Calculations with PBEsol+D3(BJ), performed in SIESTA, provide the minimum optical phonon frequency, volume per atom and maximum zone-centre phonon frequency without LO shift of 10 crystals of three elements, which are shown in the table.

\begin{tabular}{lrrrr}
\hline
crystal & structure & min. optical phonon at Γ (cm⁻¹) & volume per atom (Å³) & max. phonon at Γ, no LO shift (cm⁻¹) \\
\hline
GaInP2 & P3m1 & 57.4 & 22.5 & 368.1 \\
ZnHgSe2 & R3m & 24.7 & 24.7 & 234.0 \\
Al3Sb2As & I-4m2 & 57.4 & 26.6 & 364.0 \\
Bi2SeO2 & I4/mmm & 77.5 & 18.0 & 464.1 \\
Ga2SeS & R3m & 61.5 & 22.2 & 342.8 \\
Cd2AsBr & P3m1 & 28.8 & 29.2 & 208.4 \\
KMgSb & P4/nmm & 77.5 & 29.4 & 287.1 \\
GaInS2 & R3m & 56.9 & 22.5 & 338.5 \\
Ga2AsP & R3m & 63.2 & 21.2 & 365.9 \\
KMgAs & P4/nmm & 106.6 & 24.9 & 317.4 \\
\hline
\end{tabular}

- Crystals with a larger volume per atom tend to have a lower maximum zone-centre phonon frequency without LO shift, although the relation is not strict.
- A case that does not fit is that of Al3Sb2As and ZnHgSe2. The volume per atom is 26.6 Å³ for Al3Sb2As and 24.7 Å³ for ZnHgSe2, and the maximum zone-centre phonon frequency without LO shift is 364.0 cm⁻¹ and 234.0 cm⁻¹, so the crystal with the larger volume per atom here has the higher maximum zone-centre phonon frequency without LO shift.
- Of all the entries, Bi2SeO2 shows the smallest volume per atom and KMgSb the largest, with values of 18.0 Å³ and 29.4 Å³ respectively.
- The 3 crystals that contain selenium have a mean volume per atom of 21.6 Å³, compared with 25.2 Å³ for the others.